Listed below are 8 crystals that contain potassium together with their minimum direct gap and Young's modulus. These quantities were computed at the r2SCAN level, and VASP 6.6.1 was used for all calculations.

```
crystal         structure  minimum direct gap (eV)  Young's modulus (GPa)
KTaO3    cubic perovskite                      3.2                  333.6
KTaO3                Cmmm                      3.3                  180.3
KSnAs              P6_3mc                      0.7                   46.2
K2PdAs2              Cmcm                      0.9                   31.8
KHfPBr2             P-6m2                      1.2                   26.3
K2PtCl4            P4/mmm                      2.1                   23.0
K2Se         antifluorite                      2.7                   22.6
K4CdP2               R-3m                      1.3                   22.5
```

The smallest minimum direct gap is obtained for KSnAs, with 0.7 eV, and the largest for KTaO3 (Cmmm), with 3.3 eV. No clear relation between the minimum direct gap and the Young's modulus is apparent in this table.